For each of 6 crystals with the zinc-blende structure, the table lists the band gap and lattice parameter a. These are computed values, obtained with vdW-DF3-opt2 as implemented in Quantum ESPRESSO.

<table>
<tr><th>crystal</th><th>band gap (eV)</th><th>a (Å)</th></tr>
<tr><td>BP</td><td>1.252</td><td>4.54</td></tr>
<tr><td>CdSe</td><td>0.335</td><td>6.15</td></tr>
<tr><td>HgSe</td><td>0.000</td><td>6.21</td></tr>
<tr><td>HgTe</td><td>0.000</td><td>6.60</td></tr>
<tr><td>ZnTe</td><td>1.101</td><td>6.11</td></tr>
<tr><td>GaN</td><td>1.605</td><td>4.52</td></tr>
</table>

Of the crystals in the table, HgTe has the largest lattice parameter a (6.60 Å) and GaN the smallest (4.52 Å). Crystals with a larger band gap mostly have a smaller lattice parameter a.